## Table of distance to the site's neighbours and change in volume per atom for point defects in crystals that contain sulfur

For 15 point defects in crystals that contain sulfur, we calculated the distance to the site's neighbours and change in volume per atom with r2SCAN+D3(BJ), running VASP. Here is what came out.

| crystal | crystal structure | defect | mean distance to neighbours (Å) | change in volume (%) |
|---|---|---|---|---|
| ZrHf2SeS5 | P3m1 | Sb-doped, cell of 36 atoms | 2.93 | 0.638 |
| Sn4Se5S3 | Pm | As-doped, cell of 24 atoms | 2.71 | -2.047 |
| W3MoTe6S2 | Pm | 16.7% Cl | 2.68 | -2.859 |
| Sn2Se3S | P-3m1 | 25% Nb | 2.64 | -4.079 |
| HfTiSe2S2 | P2/m | Sb-doped, cell of 24 atoms | 2.64 | 2.485 |
| SnSeS | P3m1 | P-doped, cell of 36 atoms | 2.61 | -0.401 |
| Zr2TiVS8 | P-3m1 | Se-doped, cell of 36 atoms | 2.57 | 0.558 |
| TiSn2S6 | P-31m | 25% Sb | 2.56 | 0.039 |
| WSeS | Pm | 25% Cl | 2.55 | 0.593 |
| TaMoSe3S | P3m1 | 8.33% P | 2.44 | -0.615 |
| Mo2TeS3 | P3m1 | Re-doped, cell of 24 atoms | 2.39 | 0.473 |
| HfNbS4 | P-3m1 | 6.25% N | 2.04 | -3.136 |
| MoSeS | P-3m1 | N-doped, cell of 36 atoms | 2.01 | -0.982 |
| W2Se3S | P3m1 | N-doped, cell of 24 atoms | 2.01 | -1.137 |
| CuC2S2N2 | P-1 | 25% B | 1.28 | 0.117 |

We see no clear relation between the change in volume per atom and the distance to the site's neighbours in this table.